### Calculated volume per atom and density for crystals that contain germanium

Listed below are 16 crystals that contain germanium with their volume per atom and density, as calculated with MACE-MPA-0 in MACE 0.3.16.

| crystal | volume per atom (Å³) | density (g/cm³) |
|---|---|---|
| Pt2SiGe (Cm) | 15.973 | 12.758 |
| PdPt3SiGe3 (Pm) | 16.294 | 11.945 |
| ZrHf2GeO8 (Cmmm) | 12.098 | 7.421 |
| LiCo2Ge (Heusler) | 11.184 | 7.328 |
| HfGeSn2N4 (Cm) | 15.650 | 7.223 |
| GeSn2Pb3 (Cm) | 36.707 | 7.024 |
| Zr2HfGeO8 (P-4m2) | 11.360 | 6.841 |
| SiGePbC (P3m1) | 19.970 | 6.651 |
| ZrNb2GeO8 (I-42m) | 10.951 | 6.036 |
| HfTi3Si6Ge2 (P2) | 15.105 | 5.825 |
| Ge2SnN4 (Pm) | 14.082 | 5.390 |
| MgCdSiGeO6 (R3) | 10.361 | 5.343 |
| Zr2TiGeO8 (C2/m) | 11.740 | 5.079 |
| ZrTiGe2O6 (Pmm2) | 13.817 | 4.571 |
| Ge2SnS3 (C2/m) | 21.935 | 4.544 |
| CaGe2 (Cmmm) | 23.972 | 4.279 |

Pt2SiGe showed the highest density in the table (12.758 g/cm³), while the lowest density, 4.279 g/cm³, was found for CaGe2. The volume per atom and the density showed no evident connection among these crystals. The relation used was that density equals mean atomic mass over volume per atom. For masses in u and volumes in Å³, this ratio was multiplied by 1.6605 to obtain g/cm³. The 5 crystals that contain silicon had a mean density of 8.504 g/cm³, the others a mean of 5.976 g/cm³.